Sheets that contain indium: calculated band gap and mean nearest-neighbour distance

The band gap and mean nearest-neighbour distance of 15 sheets that contain indium were determined by PBE+D3(BJ) calculations in GPAW 26.7.0 and are presented below.

| crystal | form | band gap (eV) | mean nearest-neighbour distance (Å) |
|---|---|---|---|
| YInCl2 | single layer | 0.0 | 2.74 |
| AlInCdS4 | parallel, S over S | 0.9 | 2.38 |
| Ga5InSe4S2 | single layer | 2.0 | 2.43 |
| InP | single layer | 0.0 | 2.68 |
| Ga2In2Se3S | single layer | 1.8 | 2.48 |
| In2Se2S | 2 layers | 0.7 | 2.59 |
| GaInS2 | parallel, S over In | 1.5 | 2.45 |
| ScInTe2S | turned 180°, S over a deeper Te | 0.3 | 2.75 |
| InS | turned 180°, S over In | 1.4 | 2.53 |
| Ga2In4TeSe5 | single layer | 1.1 | 2.60 |
| GaIn2S4 | single layer | 0.0 | 2.46 |
| In2Te3 | 2 layers | 0.0 | 2.93 |
| TaInSe2S2 | single layer | 0.3 | 2.52 |
| Ga3InSe4 | single layer | 1.8 | 2.50 |
| InBiPBr | parallel, Bi over Br | 0.0 | 2.83 |

The largest mean nearest-neighbour distance in the table, 2.93 Å, belongs to In2Te3, and the smallest, 2.38 Å, to AlInCdS4. A larger mean nearest-neighbour distance is, for the most part, accompanied by a smaller band gap. A counterexample is given by Ga2In4TeSe5 and GaIn2S4. With a mean nearest-neighbour distance of 2.60 Å, Ga2In4TeSe5 exceeds GaIn2S4 (2.46 Å) in this respect, but its band gap, 1.1 eV, is larger than the 0.0 eV found for GaIn2S4.